**Films that contain silicon: electron affinity, ionisation energy and minimum direct gap**

In this section we look at 6 films that contain silicon, whose electron affinity, ionisation energy and minimum direct gap were calculated with LDA in SIESTA and are given in the table below. All crystal structures had first been relaxed with PBEsol, and the calculations were then carried out on those structures.

| crystal | crystal structure | film | electron affinity (eV) | ionisation energy (eV) | minimum direct gap (eV) |
|---|---|---|---|---|---|
| TiSiC2(11-20) | R3m | 9.5 Å | 3.50 | 4.2 | 0.913 |
| SiGeP2(010) | Cm | 3.5 Å | 4.57 | 5.1 | 0.977 |
| Si3N4(0001) | P6_3/m | 7.3 Å | 4.20 | 6.0 | 1.825 |
| SiGeO4(010) | Cmmm | 12.2 Å | 5.86 | 8.1 | 2.221 |
| SiO2(110) | rutile | 5.9 Å | 4.40 | 8.4 | 4.038 |
| CsKSiF6(110) | F-43m | 9.1 Å | 1.30 | 8.1 | 6.834 |

On the whole, crystals with a larger minimum direct gap also tend to have a higher ionisation energy, although the trend is not without exceptions. The tendency does not hold for CsKSiF6(110) and SiO2(110). With a larger minimum direct gap (6.834 eV against 4.038 eV), CsKSiF6(110) still has a lower ionisation energy (8.1 eV against 8.4 eV). In the table, SiO2(110) has the highest ionisation energy and TiSiC2(11-20) the lowest, with values of 8.4 eV and 4.2 eV respectively.